Crystals that contain sulfur: calculated formation energy and volume per atom

For 9 crystals that contain sulfur, the formation energy and volume per atom were calculated with vdW-DF-cx, using SIESTA. The results are given in the following table. Unlike the other columns, the mean atomic mass was derived from the formula of each crystal rather than calculated.

```
crystal    structure  formation energy (eV/atom)  volume per atom (Å³)  mean atomic mass (u)
BaS        CsCl type                     -2.2835                27.599                  84.7
MnNiP2S6          C2                     -0.4297                18.927                  36.8
Ag3AsS3          R3c                     -0.1607                20.448                  70.7
PtW3S8         P-6m2                     -0.7278                17.893                  83.6
BeSnS2          P4mm                     -0.3800                19.558                  48.0
PbSnS2          P4mm                     -0.5368                25.093                  97.5
BiAsS2          P3m1                     -0.2639                23.986                  87.0
Na2Hg2CS       P-6m2                      0.3380                20.227                  81.9
Na2V3TeS6      P-62m                     -1.1799                18.741                  43.2
```

The volume per atom was largest for BaS, at 27.599 Å³, and smallest for PtW3S8, at 17.893 Å³. In most cases, a higher mean atomic mass was accompanied by a larger volume per atom. An exception to this tendency was PtW3S8: its mean atomic mass was higher than that of BeSnS2 (83.6 u against 48.0 u), yet its volume per atom was smaller (17.893 Å³ against 19.558 Å³).